# Computed surface energy and band gap for films that contain arsenic

Below are 11 films that contain arsenic with their surface energy and band gap, calculated with r2SCAN using the unnamed plane-wave code.

| crystal | crystal structure | film | surface energy (J/m²) | band gap (eV) |
|---|---|---|---|---|
| LaAs2(010) | P2_1/c | 3.4 Å | 0.77 | 0.0 |
| GaInAs2(11-20) | R3m | 8.3 Å | 0.57 | 1.4 |
| TaAsP(010) | C2/m | 5.0 Å | 1.96 | 0.0 |
| Ga3As2P(100) | I-4m2 | 4.0 Å | 0.61 | 1.9 |
| Al2GaIn2As5(11-20) | R3m | 4.1 Å | 0.54 | 2.0 |
| MoAs2(110) | C2/m | 9.1 Å | 1.12 | 0.0 |
| Nb4As3P(010) | Cm | 5.1 Å | 2.51 | 0.0 |
| BaPdAs(11-20) | P-6m2 | 6.5 Å | 0.87 | 0.0 |
| AlGa2SbAs2(11-20) | P3m1 | 6.2 Å | 0.69 | 0.5 |
| RuAs2(010) | Pnnm | 15.4 Å | 1.44 | 0.3 |
| NiAsO4(100) | I4_1md | 9.3 Å | 0.73 | 0.0 |

As a rule, a larger band gap comes with a lower surface energy here, with some exceptions. RuAs2(010) and NiAsO4(100) go against this. RuAs2(010) has the larger band gap (0.3 eV against 0.0 eV), yet its surface energy is higher (1.44 J/m² against 0.73 J/m²). The range of surface energy runs from 0.54 J/m² for Al2GaIn2As5(11-20) up to 2.51 J/m² for Nb4As3P(010).